Computed minimum direct gap, maximum zone-centre phonon frequency without LO shift, density and electronic permittivity of crystals of space group Cmcm

Below are 11 crystals of space group Cmcm with their minimum direct gap, maximum zone-centre phonon frequency without LO shift, density and electronic permittivity. All values are calculated: r2SCAN, run in the unnamed plane-wave code.

| crystal | minimum direct gap (eV) | max. phonon at Γ, no LO shift (cm⁻¹) | density (g/cm³) | electronic relative permittivity |
|---|---|---|---|---|
| NaBF4 | 9.38 | 1104 | 2.6 | 1.757 |
| RbBF4 | 8.47 | 1085 | 2.6 | 1.687 |
| AgBF4 | 3.79 | 1069 | 4.0 | 2.095 |
| C | 3.77 | 1352 | 3.3 | 5.472 |
| MgGeO3 | 3.69 | 754 | 5.3 | 3.648 |
| SrO2 | 3.35 | 888 | 3.8 | 2.664 |
| Ba2SrO3 | 3.12 | 450 | 5.9 | 4.038 |
| BaZnSO | 2.97 | 609 | 5.3 | 4.753 |
| BaCaSO | 2.64 | 589 | 4.0 | 4.215 |
| TlPbI3 | 2.53 | 105 | 6.2 | 5.878 |
| BaCdSO | 2.21 | 563 | 5.7 | 4.971 |

Crystals with a larger minimum direct gap mostly have a lower electronic permittivity. C and Ba2SrO3 go against this. C has the larger minimum direct gap (3.77 eV against 3.12 eV), yet its electronic permittivity is higher: 5.472 against 4.038. Of all entries, TlPbI3 has the highest electronic permittivity (5.878) and RbBF4 the lowest (1.687). 3 crystals contain boron. Their electronic permittivity averages 1.846, against 4.455 for the remaining ones.